Below are PBEsol values of effective electron mass, elastic constant C11 and elastic constant C12 for 11 crystals of space group P-3m1, obtained with the unnamed plane-wave code.

| crystal | electron mass (mₑ) | C11 (GPa) | C12 (GPa) |
|---|---|---|---|
| Hf2CN4 | 1.059 | 232.8 | 163.7 |
| YGa2InO6 | 0.292 | 263.1 | 134.3 |
| Sc2InN3 | 0.509 | 402.4 | 112.0 |
| LaIn2N3 | 0.136 | 246.2 | 110.6 |
| Ba3HfSn2O9 | 0.292 | 287.2 | 92.0 |
| Sr5Ta2Nb2O15 | 0.708 | 249.1 | 89.6 |
| AlInCu2O4 | 0.533 | 199.6 | 86.0 |
| BaCa2F6 | 0.518 | 103.5 | 58.0 |
| CaMg2Sb2 | 0.295 | 82.8 | 29.4 |
| K3NaTe2O8 | 0.538 | 44.1 | 21.3 |
| Cs5RbCl6 | 0.404 | 23.6 | 8.8 |

Elastic constant C11 and elastic constant C12 tend to increase together across the table. Compared with Hf2CN4, Ba3HfSn2O9 has a higher elastic constant C11, 287.2 GPa against 232.8 GPa, but a lower elastic constant C12, 92.0 GPa against 163.7 GPa.

A mean elastic constant C11 of 293.8 GPa holds for the 3 crystals that contain nitrogen, compared with 156.6 GPa for the others. Among these crystals, Sc2InN3 shows the highest elastic constant C11 and Cs5RbCl6 the lowest, with 402.4 GPa and 23.6 GPa.